This table gives 14 point defects in crystals that contain iron and their maximum atomic spin moment and density of states near the Fermi level. All values come from PBEsol calculations run in the unnamed plane-wave code.

| crystal | crystal structure | defect | max. spin moment of an atom (μB) | DOS within 0.4 eV of the Fermi level (states/eV per atom) |
|---|---|---|---|---|
| TiFeO3 | R-3 | Co-doped, cell of 40 atoms | 3.3 | 0.369 |
| MnFeCoNi5 | P4/mmm | Ni vacancy (next to 2 Co, 2 Fe, 2 Mn and 6 Ni), cell of 31 atoms | 3.1 | 0.962 |
| MnAlFeAu | F-43m | Cu-doped, cell of 32 atoms | 3.1 | 0.610 |
| Ga2FeTe4 | P-42m | Te vacancy, cell of 27 atoms | 3.1 | 0.541 |
| GaFeCo2 | Heusler | Cd-doped, cell of 32 atoms | 2.8 | 0.495 |
| MnFe2Co4Ni5 | Pmmm | 25% Cu | 2.7 | 1.011 |
| Fe2Co3Ni3 | P-4m2 | Mn-doped, cell of 32 atoms | 2.7 | 1.012 |
| FeCo | P2_1/m | Fe vacancy, cell of 31 atoms | 2.6 | 0.952 |
| FeNiCu | P3m1 | Mn-doped, cell of 27 atoms | 2.4 | 0.898 |
| FeCo5 | P-6m2 | 20% Ni | 2.2 | 1.123 |
| FeNi2Ge | P4/mmm | 25% Bi | 2.1 | 0.938 |
| FeGe2 | I4/mcm | As-doped, cell of 24 atoms | 1.2 | 0.604 |
| Fe2O3 | R-3c | Br-doped, cell of 40 atoms | 0.9 | 0.764 |
| FeHO2 | Pmn2_1 | Ga-doped, cell of 32 atoms | 0.9 | 0.455 |

The density of states near the Fermi level of FeCo5 with 20% Ni is 1.123 states/eV per atom. This is the highest value in the table. The density of states near the Fermi level of Co-doped TiFeO3 is the lowest, at 0.369 states/eV per atom. No clear link between the maximum atomic spin moment and the density of states near the Fermi level appears in these data. The 5 crystals that contain nickel have a mean density of states near the Fermi level of 0.964 states/eV per atom. The others have a mean of 0.657 states/eV per atom.